Volume per atom and net spin moment per atom of crystals that contain iron

Below are the calculated volume per atom and net spin moment per atom of 6 crystals that contain iron. The calculations used PBE as implemented in VASP.

```
crystal              volume per atom (Å³)  net moment per atom (μB)
Y10Cd3Fe (P6_3/mmc)                 27.95                     0.000
CsZnFe12 (Fm-3c)                    14.55                     2.165
La3Fe7Pt2 (R-3m)                    17.30                     0.000
YFe10W2 (Immm)                      13.31                     1.406
Sr2LaFeO6 (R-3)                     14.24                     0.300
LuAl10Fe2 (Cmcm)                    15.46                     0.000
```

As a rule, though not without exceptions, the volume per atom is smaller for crystals whose net spin moment per atom is larger. The tendency does not hold for CsZnFe12 and YFe10W2. Although the net spin moment per atom of CsZnFe12 is larger (2.165 μB compared with 1.406 μB), its volume per atom of 14.55 Å³ is larger than the 13.31 Å³ of YFe10W2.